## Volume per atom and density of crystals of three elements

Here we have 11 crystals of three elements, and the table gives their volume per atom and density as we calculate them with r2SCAN in VASP. The formula alone fixes the mean atomic mass, so that column needs no calculation.

| crystal | mean atomic mass (u) | volume per atom (Å³) | density (g/cm³) |
|---|---|---|---|
| Ta5V3N8 (Fmm2) | 73.10 | 10.047 | 12.1 |
| Nb3Ga2W3 (R32) | 121.21 | 16.216 | 12.4 |
| Pd8SiPb3 (P-6m2) | 125.09 | 17.322 | 12.0 |
| Ag3Au3Sn2 (R3m) | 143.99 | 19.261 | 12.4 |
| LiSbS2 (P4/mmm) | 48.21 | 19.812 | 4.0 |
| Sn6CO (P312) | 92.53 | 21.751 | 7.1 |
| Ge4Sn3Se7 (C2/m) | 85.67 | 24.399 | 5.8 |
| Hg3SeS2 (Cm) | 124.14 | 27.333 | 7.5 |
| Sn3TeSe2 (P-3m1) | 106.95 | 28.859 | 6.2 |
| SrAl2Bi2 (P6_3/mmc) | 111.91 | 32.179 | 5.8 |
| MgCd2Te3 (Cmc2_1) | 105.32 | 34.752 | 5.0 |

Of all these crystals, Ta5V3N8 shows the smallest volume per atom at 10.047 Å³, while MgCd2Te3 reaches 34.752 Å³, the largest volume per atom here. When the density goes up, the volume per atom mostly goes down. Compare Sn3TeSe2 with LiSbS2. With 6.2 g/cm³ against 4.0 g/cm³, Sn3TeSe2 has the higher density, yet its volume per atom of 28.859 Å³ comes out larger than the 19.812 Å³ we find for LiSbS2. Heavier atoms explain it. Sn3TeSe2 averages 106.95 u per atom and LiSbS2 averages 48.21 u. With density equal to mean atomic mass over volume per atom, that is enough to make Sn3TeSe2 denser, even though its atoms have more room.